The table below lists the electron affinity, band gap, mean nearest-neighbour distance and surface energy of 8 films with (100) faces that contain phosphorus, all of which I calculated with PBEsol in VASP 6.6.1.

| crystal | crystal structure | film | electron affinity (eV) | band gap (eV) | mean nearest-neighbour distance (Å) | surface energy (J/m²) |
|---|---|---|---|---|---|---|
| Al3In2AsP4(100) | Imm2 | 4.0 Å | 3.744 | 2.0 | 2.35 | 0.671 |
| Ga2PN(100) | Pmn2_1 | 7.0 Å | 3.717 | 1.9 | 1.99 | 0.581 |
| Al2GaAs2P(100) | Imm2 | 4.0 Å | 3.745 | 1.8 | 2.35 | 0.671 |
| AlGa4P5(100) | I-4m2 | 7.7 Å | 4.293 | 1.1 | 2.33 | 0.893 |
| Al2Ga2InP5(100) | I-4m2 | 7.8 Å | 4.299 | 1.0 | 2.36 | 0.857 |
| Ga2InP3(100) | I-4m2 | 7.9 Å | 4.177 | 1.0 | 2.37 | 0.775 |
| BaLiGaP2(100) | I-4m2 | 4.0 Å | 2.698 | 0.9 | 2.46 | 0.629 |
| AlGa4As4P(100) | I-4m2 | 6.0 Å | 4.981 | 0.1 | 2.42 | 0.795 |

Where one crystal has a larger band gap than another, its mean nearest-neighbour distance is usually smaller. The tendency does not hold for Al3In2AsP4(100) and AlGa4P5(100): with 2.0 eV the band gap of Al3In2AsP4(100) is larger than the 1.1 eV of AlGa4P5(100), while the mean nearest-neighbour distance of Al3In2AsP4(100), 2.35 Å, is larger than that of AlGa4P5(100), 2.33 Å.